Below you will find 13 crystals of space group R-3m, each with its elastic constant C44 and Young's modulus as calculated in LAMMPS 22 Jul 2025 with MEAM.

| crystal | C44 (GPa) | Young's modulus (GPa) |
|---|---|---|
| Li | 4.25 | 14.32 |
| Mg | 16.75 | 48.11 |
| Fe5Ni | 23.05 | 73.01 |
| MgAl7 | 28.78 | 74.08 |
| Fe4Ni | 41.78 | 141.64 |
| CoCu3 | 45.57 | 154.75 |
| Cu3Pt2 | 48.10 | 151.58 |
| Al4Co | 48.61 | 108.44 |
| Ni3Pd4 | 52.25 | 165.61 |
| Mn2Fe3Co3 | 58.95 | 180.37 |
| CuAg | 68.77 | 120.79 |
| Co3Pd2 | 112.79 | 251.59 |
| AlNi | 119.26 | 162.12 |

On the whole, the Young's modulus goes up with the elastic constant C44: where the elastic constant C44 is higher, the Young's modulus is mostly higher too. Compare CuAg with CoCu3: the elastic constant C44 is 68.77 GPa for CuAg and 45.57 GPa for CoCu3, so CuAg has the higher elastic constant C44. Even so, its Young's modulus of 120.79 GPa is lower than the 154.75 GPa of CoCu3.

Among the 4 crystals that contain cobalt, the Young's modulus averages 173.79 GPa, while the other crystals average 105.70 GPa. Of the crystals in the table, Co3Pd2 has the highest Young's modulus (251.59 GPa) and Li the lowest Young's modulus (14.32 GPa).